## Maximum zone-centre phonon frequency without LO shift and minimum optical phonon frequency of crystals that contain titanium

The table holds calculated maximum zone-centre phonon frequency without LO shift and minimum optical phonon frequency for 21 crystals that contain titanium. The method was CHGNet 0.3.0, and the program was the chgnet package. The mean atomic mass does not come from the calculations. It is found from the formula alone.

| crystal | structure | max. phonon at Γ, no LO shift (cm⁻¹) | mean atomic mass (u) | min. optical phonon at Γ (cm⁻¹) |
|---|---|---|---|---|
| TiWO5 | Pmma | 816.07 | 45 | -383 |
| SrTiFe2O6 | P4/mmm | 723.18 | 34 | -332 |
| SrTiRu2O6 | P4/mmm | 757.04 | 43 | -302 |
| Sr2TiCoO6 | P4/mmm | 603.95 | 38 | -209 |
| MgTiO3 | Imma | 678.36 | 24 | -209 |
| La2TiMnO6 | P4/mmm | 700.24 | 48 | -167 |
| ZrHfTiO6 | P3m1 | 624.88 | 46 | -163 |
| TiTaN2 | P4/mmm | 317.76 | 64 | -134 |
| Sr3HfTi2O9 | P4/mmm | 786.63 | 45 | -133 |
| Ti3WO8 | C2/m | 627.31 | 38 | -115 |
| TiCo2 | cubic Laves | 289.88 | 55 | -109 |
| TiWO5 | I4mm | 1004.95 | 45 | -78 |
| TiPt3 | Cu3Au type | 140.96 | 158 | 56 |
| TiAg | P4/nmm | 228.14 | 78 | 61 |
| TiVO4 | I-4m2 | 471.49 | 27 | 71 |
| SrTiO3 | P4mm | 532.68 | 37 | 91 |
| Sr2TiO4 | I4/mmm | 522.24 | 41 | 100 |
| TiW | Cmmm | 175.16 | 116 | 104 |
| TiCuO2 | R-3m | 503.97 | 36 | 106 |
| Ti3CN2 | P-3m1 | 564.24 | 31 | 119 |
| TiF2 | fluorite | 222.67 | 29 | 204 |

Of all the crystals, TiF2 has the highest minimum optical phonon frequency. It is 204 cm⁻¹. At the other end stands TiWO5 (Pmma), with -383 cm⁻¹. The minimum optical phonon frequency and the maximum zone-centre phonon frequency without LO shift mostly move in opposite ways. A crystal with a higher minimum optical phonon frequency usually has a lower maximum zone-centre phonon frequency without LO shift. Not every pair follows the trend. Take TiWO5 (I4mm) and Sr2TiCoO6, with a minimum optical phonon frequency of -78 cm⁻¹ and -209 cm⁻¹. The maximum zone-centre phonon frequency without LO shift values are 1004.95 cm⁻¹ and 603.95 cm⁻¹. So the maximum zone-centre phonon frequency without LO shift of TiWO5 (I4mm) is higher, against the trend. The mean minimum optical phonon frequency is -123 cm⁻¹ for the 14 crystals that contain oxygen. For the others it is 43 cm⁻¹. TiTaN2 and Sr3HfTi2O9 have nearly the same minimum optical phonon frequency, -134 cm⁻¹ and -133 cm⁻¹. Their maximum zone-centre phonon frequency without LO shift differs clearly: 317.76 cm⁻¹ against 786.63 cm⁻¹. A minus sign in the frequency column marks an imaginary frequency. The table contains at least one such entry. This tells us that the structure is not stable in this form.